### Overview of bulk modulus and band gap in crystals that contain sulfur

The table below lists the bulk modulus and band gap of 15 crystals that contain sulfur, all calculated with PBEsol in SIESTA.

```
crystal     structure  bulk modulus (GPa)  band gap (eV)
Mg7Se2S5        I-4m2               53.02           2.85
ZrSn3S8          R-3m               40.16           0.43
Au2S            Pn-3m               81.44           2.15
WS3         ReO3 type              106.73           0.00
ZnCuS4         P2_1/c               91.80           0.00
Cd4TeSeS2         I-4               58.72           0.80
Mg2Cd3TeS4      I-4m2               53.70           0.93
PdS          P4_2/mmc              111.01           0.00
Hg2SnS3         P-3m1               80.81           0.00
Pt4Se3S         Pm-3m              160.23           0.00
ZrS         rock salt              150.18           0.00
InCuSeS          P3m1               61.51           0.00
HfSnS4           Imma               41.18           0.17
Cd2TeS          I-42d               56.81           0.80
Ta2S5            Cmmm               85.50           0.00
```

On the whole, band gap and bulk modulus move in opposite directions here: a larger band gap usually comes with a lower bulk modulus. One exception is Au2S. Its band gap is larger than that of HfSnS4 (2.15 eV against 0.17 eV), yet its bulk modulus is higher (81.44 GPa against 41.18 GPa). The mean bulk modulus is 54.05 GPa for the 3 crystals that contain tin and 89.22 GPa for all the others.

The calculations do not tell us which of these crystals can be made, and a few of them have only been studied on paper.